The band gap, lattice parameter a and density of crystals of space group Fm-3m

For 6 crystals of space group Fm-3m, the table gives the band gap, lattice parameter a and density as PBEsol+U calculations in the unnamed plane-wave code yield them. Unlike the other columns, the mean atomic mass needs no calculation, since the formula fixes it.

```
crystal    band gap (eV)  a (Å)  density (g/cm³)  mean atomic mass (u)
La2AlFeO6           2.10  7.678             6.70                    46
BaCaTi2O6           2.31  7.842             5.08                    37
TiSnPb2O6           2.57  7.998             8.79                    68
Sr2ZrTiO6           2.68  8.023             5.28                    41
Sr2TiGeO6           2.99  7.695             5.71                    39
BaCaHf2O6           3.61  8.235             7.50                    63
```

At the top of the range in lattice parameter a stands BaCaHf2O6 with 8.235 Å. At the bottom stands La2AlFeO6 with 7.678 Å. A larger band gap usually goes with a larger lattice parameter a, although the trend is not strict. Sr2TiGeO6 and TiSnPb2O6 run against this trend: Sr2TiGeO6 has the larger band gap (2.99 eV against 2.57 eV), yet its lattice parameter a is smaller, 7.695 Å against 7.998 Å.